**Calculated distance to the site's neighbours and substitution energy for vanadium-doped crystals**

This data set lists the distance to the site's neighbours and substitution energy of 10 vanadium-doped crystals, all calculated with PET-OMat-S in UPET 0.3.1.

| crystal | crystal structure | defect | mean distance to neighbours (Å) | substitution energy (eV) |
|---|---|---|---|---|
| ZrTi4N5 | I4/m | V-doped, cell of 40 atoms | 2.16 | 1.542 |
| ZrTaNb2N4 | P3m1 | V-doped, cell of 32 atoms | 2.18 | 0.463 |
| TiTa3C4 | P4/mmm | V-doped, cell of 32 atoms | 2.20 | 1.306 |
| ZrHfTiN3 | P3m1 | V-doped, cell of 24 atoms | 2.23 | 1.755 |
| Zr2CrB2 | P4/mbm | V-doped, cell of 30 atoms | 2.53 | 0.292 |
| Sn2Se3S | – | V-doped, sheet, cell of 36 atoms | 2.55 | -0.552 |
| Hg3Te2S | P3m1 | V-doped, cell of 24 atoms | 2.65 | 0.435 |
| TiSi2 | Fddd | V-doped, cell of 36 atoms | 2.65 | 0.220 |
| Ta2NbSi6 | C222 | V-doped, cell of 36 atoms | 2.66 | 0.362 |
| Au | fcc | V-doped, cell of 27 atoms | 2.89 | 0.053 |

Of all crystals in the table, V-doped ZrHfTiN3 has the highest substitution energy (1.755 eV) and V-doped Sn2Se3S the lowest (-0.552 eV). Crystals with a higher substitution energy mostly have a smaller distance to the site's neighbours, though not in every case. Not every pair follows the trend. V-doped Ta2NbSi6, whose substitution energy is higher than that of V-doped Sn2Se3S (0.362 eV versus -0.552 eV), has a distance to the site's neighbours of 2.66 Å, which is larger than the 2.55 Å found for V-doped Sn2Se3S. The 4 crystals that contain titanium have a mean substitution energy of 1.206 eV, and the others one of 0.175 eV.

All defects are treated as neutral. Their energies refer to atoms exchanged with the pure elements.